Calculated transverse speeds of sound of crystals of space group I-42m

For 9 crystals of space group I-42m, the table gives the transverse speeds of sound. The calculations used PBEsol as implemented in the unnamed code. The mean atomic mass is not a calculated result. It follows from the formula.

| crystal | transverse speed of sound (km/s) | mean atomic mass (u) |
|---|---|---|
| Ba6AlGaO10 | 2.441 | 60 |
| Ga4GeSb2Te | 2.353 | 90 |
| Cu2PS4 | 2.119 | 41 |
| BaLi2GeSe4 | 2.035 | 67 |
| ZnAg2SnS4 | 1.958 | 66 |
| MgCu2GeTe4 | 1.889 | 92 |
| TaCu3S4 | 1.849 | 62 |
| CdAu2GeTe4 | 1.422 | 136 |
| Tl2HgSiTe4 | 1.199 | 143 |

Where the mean atomic mass is higher, the transverse speed of sound is usually lower. Compare Ga4GeSb2Te and TaCu3S4. The mean atomic mass is 90 u for Ga4GeSb2Te and 62 u for TaCu3S4. The transverse speed of sound of Ga4GeSb2Te, 2.353 km/s, is nevertheless higher than that of TaCu3S4, 1.849 km/s. The highest transverse speed of sound in the table is that of Ba6AlGaO10, 2.441 km/s. The lowest is that of Tl2HgSiTe4, 1.199 km/s. The mean transverse speed of sound is 1.716 km/s over the 4 crystals that contain tellurium and 2.080 km/s over the remaining ones.